Calculated values of formation energy and density of states near the Fermi level for crystals of space group Cm

We report the formation energy and density of states near the Fermi level of 11 crystals of space group Cm. Each value was calculated with r2SCAN+rVV10, as implemented in the unnamed code.

```
crystal    formation energy (eV/atom)  DOS within 0.2 eV of the Fermi level (states/eV per atom)
Ni4SiGe3                       −0.291                                                      0.341
Ir4SiGe3                       −0.322                                                      0.256
NbMoTe4                        −0.413                                                      0.530
Ti4SiGe3                       −0.504                                                      0.718
TaFeSe4                        −0.540                                                      0.244
TaSn2SeS5                      −0.746                                                      0.204
TaMoSe4                        −0.834                                                      0.505
NbMoSe4                        −0.864                                                      0.516
TiPdMoS6                       −0.882                                                      0.176
TaWMoS6                        −1.113                                                      0.280
NbMoS4                         −1.171                                                      0.429
```

Ordering the crystals by formation energy does not produce a recognizable trend in the density of states near the Fermi level. In the series NbMoS4 −1.171 eV/atom, NbMoSe4 −0.864 eV/atom, NbMoTe4 −0.413 eV/atom, the formation energy rises at each step down the group. The mean formation energy is −0.372 eV/atom among the 3 crystals that contain germanium and −0.820 eV/atom among the rest. The highest formation energy in the set belongs to Ni4SiGe3, at −0.291 eV/atom, while NbMoS4 has the lowest formation energy, at −1.171 eV/atom.